For 13 films that contain titanium, the table gives the electron affinity and band gap as obtained from PBE calculations carried out with VASP. The geometries entering these calculations come from an earlier relaxation with PBEsol.

| crystal | crystal structure | film | electron affinity (eV) | band gap (eV) |
|---|---|---|---|---|
| KTiSe2(11-20) | R3m | 3.7 Å | 3.2 | 0.35 |
| ZrTiO4(100) | Pmn2_1 | 5.8 Å | 3.4 | 4.10 |
| TiSiC2(11-20) | R3m | 9.5 Å | 3.5 | 0.78 |
| HfTiO4(100) | I-4m2 | 3.9 Å | 3.5 | 3.72 |
| SrTiO3(100) | I4/mcm | 11.0 Å | 3.7 | 2.56 |
| MgTi2O5(001) | Cmcm | 10.0 Å | 3.8 | 2.26 |
| Cs2TiCl6(111) | Fm-3m | 11.8 Å | 4.3 | 2.35 |
| Hf2Ti2SeO7(100) | – | 8 Å, Se at the surface | 4.4 | 2.60 |
| Hf2Ti2TeO7(100) | – | 12 Å, Te at the surface | 4.6 | 0.49 |
| TiO2(001) | P2_1/c | 7.4 Å | 4.8 | 2.91 |
| TiSnSe4(110) | Imma | 10.4 Å | 5.2 | 0.49 |
| TiGeO4(010) | Cmmm | 6.4 Å | 6.0 | 1.83 |
| TiSiO4(100) | Cmmm | 12.5 Å | 6.3 | 1.25 |

The largest electron affinity in the table belongs to TiSiO4(100) (6.3 eV), the smallest to KTiSe2(11-20) (3.2 eV). No clear trend links the electron affinity to the band gap among the entries listed.